Given below are formation energy and mean nearest-neighbour distance of 18 crystals that contain arsenic, as calculated with AM05 using VASP 6.6.1. The mean atomic mass column is fixed by composition and is not a result of the calculations.

```
crystal     structure  formation energy (eV/atom)  mean nearest-neighbour distance (Å)  mean atomic mass (u)
In3SbAs2        I-4m2                      -0.150                                2.688                   103
Al3SbAs2        I-4m2                      -0.265                                2.512                    59
Ga2InAs3         Imm2                      -0.279                                2.482                    80
TaNbAsP            Cm                      -0.859                                2.534                    95
NbAsSe4          Cmmm                      -0.231                                2.569                    81
CdSnAs2         I-42d                      -0.107                                2.634                    95
B4Sb3As         P-43m                       0.313                                2.169                    60
InPt5As        P4/mmm                      -0.351                                2.597                   166
SiPbAs2         I-42d                       0.042                                2.519                    96
Al2BSb2As        P3m1                       0.105                                2.369                    64
Al3GaAs2P2        R3m                      -0.435                                2.392                    45
Al4CdAs4Te        R3m                      -0.345                                2.502                    65
TaAs            P-62m                       0.080                                2.509                   128
Mg3Pd3As4       P-43m                      -0.281                                2.545                    69
SrZnAl2As        P3m1                      -0.243                                2.652                    56
ZrRuAs          P-62m                      -0.915                                2.589                    89
Ga3In2As5         R3m                      -0.254                                2.500                    81
CdGeAs2         I-42d                      -0.067                                2.502                    84
```

The highest formation energy is found for B4Sb3As (0.313 eV/atom), the lowest for ZrRuAs (-0.915 eV/atom). No clear relation between the mean nearest-neighbour distance and the formation energy is seen in this table. With almost equal mean nearest-neighbour distance, 2.597 Å for InPt5As and 2.589 Å for ZrRuAs, the two still differ clearly in formation energy (-0.351 eV/atom and -0.915 eV/atom). A mean formation energy of 0.001 eV/atom is found for the 4 crystals that contain antimony, against -0.303 eV/atom for the rest.